The following table gives distance to the site's neighbours, substitution energy and change in volume per atom for 11 phosphorus-doped crystals, as calculated by the unnamed code at the PBEsol level.

\begin{tabular}{lrrrrr}
\hline
crystal & crystal structure & defect & mean distance to neighbours (Å) & substitution energy (eV) & change in volume (\%) \\
\hline
Ba3SnO & Pm-3m & P-doped, cell of 35 atoms & 3.75 & 0.1 & -1.62 \\
Sn2Pb5Se3S4 & C2 & P-doped, cell of 28 atoms & 2.85 & 1.3 & -0.67 \\
InAs & zinc blende & P-doped, cell of 32 atoms & 2.51 & 2.0 & -0.56 \\
Cd3Se2S & Cm & P-doped, cell of 36 atoms & 2.48 & 2.2 & -0.06 \\
Zr3InN2 & P6\_3/mmc & P-doped, cell of 36 atoms & 2.46 & 2.2 & 2.54 \\
Ti3Se4 & P6\_3/m & P-doped, cell of 28 atoms & 2.45 & 0.9 & -0.35 \\
AlSb & zinc blende & P-doped, cell of 32 atoms & 2.43 & -0.6 & -2.20 \\
MgGeAs2 & I-42d & P-doped, cell of 32 atoms & 2.39 & 1.1 & -0.14 \\
AlAgO2 & Pna2\_1 & P-doped, cell of 32 atoms & 2.36 & 4.4 & 3.54 \\
NbN & WC type & P-doped, cell of 36 atoms & 2.34 & 2.8 & 2.69 \\
Si4Ge3SnC2 & Cm & P-doped, cell of 30 atoms & 2.33 & -0.3 & -0.98 \\
\hline
\end{tabular}

In most cases, the higher the substitution energy, the larger the change in volume per atom. The tendency does not hold for P-doped Sn2Pb5Se3S4 compared with P-doped Ti3Se4. Although P-doped Sn2Pb5Se3S4 has the higher substitution energy (1.3 eV, against 0.9 eV for P-doped Ti3Se4), its change in volume per atom of −0.67 % is smaller than the −0.35 % of P-doped Ti3Se4. Likewise, P-doped InAs (substitution energy 2.0 eV, change in volume per atom −0.56 %) and P-doped MgGeAs2 (substitution energy 1.1 eV, change in volume per atom −0.14 %) do not follow the tendency: P-doped InAs has the higher substitution energy, but its change in volume per atom is smaller. For the 3 entries that contain tin, the mean substitution energy is 0.4 eV. It is 1.9 eV for all other entries.